We calculated the effective electron mass, band gap and effective hole mass of 6 crystals that contain arsenic with HSEsol, using the unnamed plane-wave code, and collected the results in the table. The structures themselves were relaxed with HSE06, not with the method used for the values.

| crystal | electron mass (mₑ) | band gap (eV) | hole mass (mₑ) |
|---|---|---|---|
| Al3GaAs2P2 (P-1) | 0.27 | 1.01 | 0.21 |
| Al5Ga3As4P4 (Cm) | 0.25 | 1.05 | 0.24 |
| AlGa3As2P2 (P-1) | 0.24 | 1.03 | 0.24 |
| Al2AsP (P2_1/m) | 0.23 | 0.97 | 0.21 |
| Ga2AsP (P2_1/m) | 0.22 | 1.03 | 0.20 |
| Zn2GeSnAs4 (I-4) | 0.04 | 0.75 | 0.10 |

Start with the extremes: the effective electron mass is largest for Al3GaAs2P2, at 0.27 mₑ, and smallest for Zn2GeSnAs4, at 0.04 mₑ. Where the effective hole mass is larger, the effective electron mass is usually larger too. An exception is AlGa3As2P2: its effective hole mass is larger than that of Al3GaAs2P2 (0.24 mₑ against 0.21 mₑ), yet its effective electron mass is smaller (0.24 mₑ against 0.27 mₑ).